# Overview of band gaps for crystals that contain hydrogen

For 12 crystals that contain hydrogen, the table lists band gaps. These are calculated values, obtained with r2SCAN+rVV10 in VASP. Bear in mind that the structures were relaxed with a different method, PBEsol, before these runs. Just to be clear, the mean atomic masses are not computed results but are simply derived from the formulae.

| crystal | structure | mean atomic mass (u) | band gap (eV) |
|---|---|---|---|
| RbGaH4 | I-4m2 | 26.5 | 4.31 |
| Na3AgH4O4 | Cm | 20.4 | 1.53 |
| NaAs3H2O9 | P-1 | 26.3 | 3.36 |
| MgNiH2 | P4/mmm | 21.3 | 0.00 |
| BaAlGeH | P3m1 | 59.5 | 0.99 |
| FeHO2 | C2/c | 22.2 | 1.31 |
| Ag2TeH2O | Pm | 60.2 | 0.17 |
| LiH | rock salt | 4.0 | 3.61 |
| ZrH4 | Cmcm | 19.1 | 1.76 |
| SrZnH2F2 | Cmmm | 32.2 | 1.15 |
| K2HBrO | P2_1/m | 35.0 | 4.21 |
| MgZnH2F2 | Cmmm | 21.6 | 1.55 |

The band gap does not follow the mean atomic mass in any clear way in this set. The band gap ranges from 0.00 eV for MgNiH2 up to 4.31 eV for RbGaH4.

The calculations don't establish that all of these crystals can be made. Some are purely hypothetical.